**Formation energy, volume per atom and density computed for crystals of three elements**

Calculated formation energy, volume per atom and density of 15 crystals of three elements (LDA, VASP). The mean atomic mass requires no calculation, only the formula.

| crystal | formation energy (eV/atom) | volume per atom (Å³) | mean atomic mass (u) | density (g/cm³) |
|---|---|---|---|---|
| ReW2O9 (P-3m1) | −2.30 | 13.5 | 58 | 7.169 |
| HfTiN2 (P-6m2) | −2.09 | 10.2 | 64 | 10.401 |
| Nb5VN6 (P-6) | −1.52 | 10.7 | 50 | 7.755 |
| Sc3Ga2N5 (I4/mmm) | −1.46 | 10.3 | 34 | 5.531 |
| Ga3AlN4 (Cm) | −1.04 | 10.9 | 37 | 5.569 |
| Ti3MoC4 (I4/mmm) | −0.76 | 9.7 | 36 | 6.136 |
| Nb8C5N (Cmmm) | −0.72 | 12.1 | 58 | 8.013 |
| La3ScGe3 (P-6m2) | −0.71 | 26.9 | 97 | 6.002 |
| CaCdSn (P-62m) | −0.59 | 24.6 | 90 | 6.107 |
| NbNiGe (P6_3mc) | −0.48 | 14.0 | 75 | 8.866 |
| Pt5SiSb (P4/mmm) | −0.43 | 15.7 | 161 | 16.976 |
| Ni2Pt2W (C2/m) | −0.26 | 13.0 | 138 | 17.671 |
| PdSiAs (half-Heusler) | −0.18 | 17.1 | 70 | 6.768 |
| Nb3Co2Cu (P4/mmm) | −0.03 | 13.7 | 77 | 9.268 |
| TaSiC2 (P6_3mc) | 0.11 | 12.0 | 58 | 8.062 |

A larger volume per atom tends to go with a higher mean atomic mass, with some exceptions. The trend does not hold for PdSiAs and Ni2Pt2W. PdSiAs has the larger volume per atom, 17.1 Å³ against 13.0 Å³, but its mean atomic mass is lower, 70 u against 138 u.

Likewise, Ga3AlN4 has a larger volume per atom than HfTiN2 (10.9 Å³ against 10.2 Å³), and its mean atomic mass (37 u) is nonetheless lower than that of HfTiN2 (64 u). La3ScGe3 has the largest volume per atom (26.9 Å³), Ti3MoC4 the smallest volume per atom (9.7 Å³). Averaged over the 5 crystals that contain nitrogen, the volume per atom is 10.8 Å³. Over the others it is 16.0 Å³.